## A table of calculated maximum shift of a host atom, gap between filled and empty levels and outward shift of the neighbours for point defects in crystals that contain bromine

Calculations with PBEsol in Quantum ESPRESSO gave the maximum shift of a host atom, gap between filled and empty levels and outward shift of the neighbours for 8 point defects in crystals that contain bromine, which are tabulated below.

| crystal | crystal structure | defect | max. shift of a host atom (Å) | gap between filled and empty levels (eV) | mean outward shift of neighbours (Å) |
|---|---|---|---|---|---|
| Cs2BrCl | P4/mmm | Br vacancy, +1.2% biaxial strain in the (001) plane, cell of 31 atoms | 0.013 | 0.237 | 0.0 |
| K2BrCl | P4/mmm | Cl-on-Br antisite, cell of 32 atoms | 0.047 | 4.354 | 0.0 |
| NaAgBrCl | R3m | Na-on-Ag antisite, cell of 28 atoms | 0.060 | 2.244 | 0.0 |
| AgBr | rock salt | Ag vacancy, cell of 31 atoms | 0.070 | 0.000 | 0.1 |
| Ti2BrN2F | – | N vacancy (site 2 of 2), sheet, cell of 23 atoms | 0.109 | 0.000 | 0.1 |
| RbBr | rock salt | Rb vacancy, cell of 31 atoms | 0.113 | 0.000 | 0.1 |
| KBr | CsCl type | K vacancy, cell of 31 atoms | 0.221 | 0.000 | 0.1 |
| Ca2BrN | R-3m | Ca vacancy, +2.25% biaxial strain in the (0001) plane, cell of 27 atoms | 0.252 | 0.268 | 0.3 |

The maximum shift of a host atom ranged from 0.013 Å for the Br vacancy in Cs2BrCl to 0.252 Å for the Ca vacancy in Ca2BrN. Crystals with a larger outward shift of the neighbours mostly showed a larger maximum shift of a host atom as well. The 3 crystals that contain chlorine had a mean maximum shift of a host atom of 0.040 Å, compared with 0.153 Å for the others.